## A table of crystals with the Heusler structure with their lattice parameter a, formation energy and Debye temperature

The table below lists the lattice parameter a, formation energy and Debye temperature of 9 crystals with the Heusler structure, as calculated with r2SCAN in the unnamed plane-wave code.

| crystal | a (Å) | formation energy (eV/atom) | elastic Debye temperature (K) |
|---|---|---|---|
| V2FeMo | 5.90 | −0.04 | 541.0 |
| TaWMo2 | 6.37 | −0.14 | 381.2 |
| TiCo2Sn | 6.06 | −0.39 | 452.8 |
| Ac2ZnSn | 8.03 | −0.49 | 156.1 |
| LiAl2Rh | 5.99 | −0.75 | 503.7 |
| Ti2VPt | 6.24 | −0.60 | 371.8 |
| Ac2ZnPb | 8.11 | −0.44 | 142.3 |
| Ac2ZnGe | 7.80 | −0.46 | 176.5 |
| LiIr2Si | 5.77 | −0.74 | 450.9 |

A general tendency may be observed here: the larger the lattice parameter a, the lower, as a rule, the Debye temperature. One exception is LiAl2Rh. Its lattice parameter a of 5.99 Å exceeds the 5.77 Å of LiIr2Si, while its Debye temperature, at 503.7 K, is higher than that of LiIr2Si, at 450.9 K. Among these crystals, V2FeMo has the highest Debye temperature and Ac2ZnPb the lowest.